The following table collects the degree of spin polarisation near the Fermi level and maximum atomic spin moment for 10 crystals of three elements. Every entry comes from a calculation with PBE in SIESTA 5.4.2. The structures used here were relaxed beforehand with PBEsol.

```
crystal            degree of spin polarisation (%)  max. spin moment of an atom (μB)
VAlO3 (R-3)                                  100.0                             1.814
Mn3NiN (P4/mmm)                               55.5                             3.404
LuVO3 (Imma)                                 100.0                             1.756
AlFeO3 (R32)                                   1.9                             3.934
CrGaF5 (Immm)                                100.0                             3.711
Ni2SeO (P4/mmm)                               20.4                             0.904
GaFe2N (P2_1)                                 58.3                             1.741
Fe5Co4Ni (P4/mmm)                             67.7                             2.733
MnFeNi6 (P4/mmm)                              37.0                             3.313
Fe3NiB4 (Imm2)                                57.8                             1.463
```

Splitting the table helps here. The 5 crystals that contain iron average 44.5 % in degree of spin polarisation near the Fermi level, while the rest average 75.2 %. There is no obvious tendency linking degree of spin polarisation near the Fermi level and maximum atomic spin moment among these crystals.